The table below lists the density, minimum direct gap and volume per atom of 12 crystals of three elements, all calculated with LDA in CP2K 2026.2.

| crystal | structure | density (g/cm³) | minimum direct gap (eV) | volume per atom (Å³) |
|---|---|---|---|---|
| AlB3N4 | P-43m | 3.53 | 3.573 | 6.79 |
| AlCuO2 | R-3m | 5.29 | 2.547 | 9.61 |
| YAlO3 | R-3c | 5.60 | 5.147 | 9.72 |
| MgZnO2 | Pna2_1 | 4.34 | 1.988 | 11.65 |
| Sc3BN4 | P3m1 | 3.49 | 2.616 | 11.99 |
| Ga2SnO4 | Ama2 | 5.31 | 2.992 | 14.39 |
| NiSi3P4 | I-42m | 3.29 | 0.470 | 16.83 |
| LaSO | Cmce | 5.55 | 1.869 | 18.64 |
| Ga5AsP4 | Imm2 | 4.50 | 1.418 | 20.18 |
| Ga4As3P | Cm | 5.15 | 0.680 | 21.54 |
| GaInS2 | P-3m1 | 4.52 | 0.905 | 22.82 |
| MgCdSe2 | P3m1 | 4.57 | 1.164 | 26.77 |

At one end of the range sits YAlO3, whose minimum direct gap is 5.147 eV, and at the other end sits NiSi3P4, with 0.470 eV. The minimum direct gap and the volume per atom broadly move in opposite directions: a larger minimum direct gap usually comes with a smaller volume per atom. MgCdSe2 and NiSi3P4 go against this tendency: with a minimum direct gap of 1.164 eV, MgCdSe2 exceeds NiSi3P4 (0.470 eV) in this respect, yet its volume per atom, 26.77 Å³, is larger than that of NiSi3P4, 16.83 Å³. The same holds for Ga2SnO4 relative to AlCuO2, where the minimum direct gap is larger for Ga2SnO4 (2.992 eV versus 2.547 eV) while the volume per atom is larger for Ga2SnO4, at 14.39 Å³ against 9.61 Å³. The mean minimum direct gap is 3.756 eV among the 3 crystals that contain aluminium and 1.567 eV among those that do not.

With LDA, calculated volumes are usually a little smaller than measured, so the densities come out slightly high.